# Mean nearest-neighbour distance, density and band gap for a set of crystals of space group I-42d

So far, 7 crystals of space group I-42d have been calculated with SCAN in VASP, and their mean nearest-neighbour distance, density and band gap are listed in the table. As for the mean atomic mass, it is given by the formula rather than computed.

| crystal | mean atomic mass (u) | mean nearest-neighbour distance (Å) | density (g/cm³) | band gap (eV) |
|---|---|---|---|---|
| MgSiAs2 | 50.6 | 2.420 | 3.61 | 1.49 |
| MgHgS2 | 72.3 | 2.467 | 5.01 | 1.64 |
| SiGe2Sn | 73.0 | 2.468 | 4.92 | 0.58 |
| SiSnAs2 | 74.2 | 2.498 | 5.08 | 0.00 |
| MgHgSe2 | 95.7 | 2.588 | 5.78 | 1.11 |
| AlAgTe2 | 97.5 | 2.667 | 5.35 | 1.49 |
| MgHgTe2 | 120.0 | 2.795 | 5.89 | 1.03 |

Without exception, the order by mean atomic mass matches the order by mean nearest-neighbour distance.